The following table holds the surface energy and band gap of 10 films that contain arsenic. Each value was obtained from an r2SCAN+D3(BJ)-ATM calculation in the unnamed plane-wave code.

```
crystal           crystal structure    film  surface energy (J/m²)  band gap (eV)
Sr2ZnAsP(110)                Cmc2_1   4.1 Å                  0.816            1.4
Al3InBAs5(11-20)                R3m   7.9 Å                  0.676            1.2
Nb2AsP(010)                    Imm2   5.1 Å                  2.917            0.0
AlGa3As2P2(010)                  Cm   7.9 Å                  0.950            1.4
Ag3AsS4(100)                 Pmn2_1   3.9 Å                  0.550            1.7
Ga2InAs3(100)                  Imm2   6.1 Å                  0.794            0.6
Ga2BSbAs2(11-20)               P3m1   3.9 Å                  0.703            1.5
Ga2SbAs(11-20)                 P3m1   4.2 Å                  0.527            1.8
AlGaIn4As6(010)                  Cm  18.9 Å                  0.717            0.9
NbSiAs(100)                  P4/nmm   5.2 Å                  2.314            0.0
```

Of all crystals in the table, Nb2AsP(010) has the highest surface energy, at 2.917 J/m². The lowest surface energy belongs to Ga2SbAs(11-20), at 0.527 J/m². The surface energy mostly falls as the band gap rises. AlGa3As2P2(010) and AlGaIn4As6(010) form an exception. The band gap of AlGa3As2P2(010) (1.4 eV) is larger than that of AlGaIn4As6(010) (0.9 eV). Even so, the surface energy of AlGa3As2P2(010) (0.950 J/m²) is higher than that of AlGaIn4As6(010) (0.717 J/m²). For the 5 crystals that contain gallium, the mean surface energy is 0.738 J/m². It is 1.455 J/m² for all other crystals.